We computed density of states near the Fermi level, mean nearest-neighbour distance and density with PBE in VASP for 11 crystals that contain aluminium, and the table gives the results.

\begin{tabular}{lrrr}
\hline
crystal & DOS within 0.2 eV of the Fermi level (states/eV per atom) & mean nearest-neighbour distance (Å) & density (g/cm³) \\
\hline
AlAgTe2 (P-42\_1m) & 0.11 & 2.802 & 6.2 \\
Li2Al (Cmcm) & 0.26 & 2.704 & 1.4 \\
BaSrAl7Ge (P4mm) & 0.35 & 2.824 & 3.5 \\
YSc2Al2Sb5 (R3m) & 0.41 & 2.911 & 5.4 \\
Al4Pb (R-3m) & 0.43 & 2.875 & 5.1 \\
AlIn2 (I4/mmm) & 0.48 & 3.117 & 5.9 \\
MnAlPt2 (Heusler) & 0.50 & 2.683 & 13.2 \\
AlIn3Sb3As (Pmmm) & 0.51 & 2.872 & 6.4 \\
YAlNi4 (P-6m2) & 0.69 & 2.501 & 6.8 \\
Lu2Al3Fe (R-3m) & 0.78 & 2.805 & 7.3 \\
Ce2AlCo2As (P4mm) & 1.58 & 2.609 & 7.1 \\
\hline
\end{tabular}

The density of states near the Fermi level and the density tend to go up together: where the density of states near the Fermi level is higher, the density is mostly higher as well. The tendency does not hold for Al4Pb compared with AlAgTe2. Although the density of states near the Fermi level of Al4Pb is higher, at 0.43 states/eV per atom against 0.11 states/eV per atom, its density of 5.1 g/cm³ is lower than the 6.2 g/cm³ of AlAgTe2.

Not every crystal in this list is known to be makeable, and some exist only on paper. Calculations of this kind cannot settle that.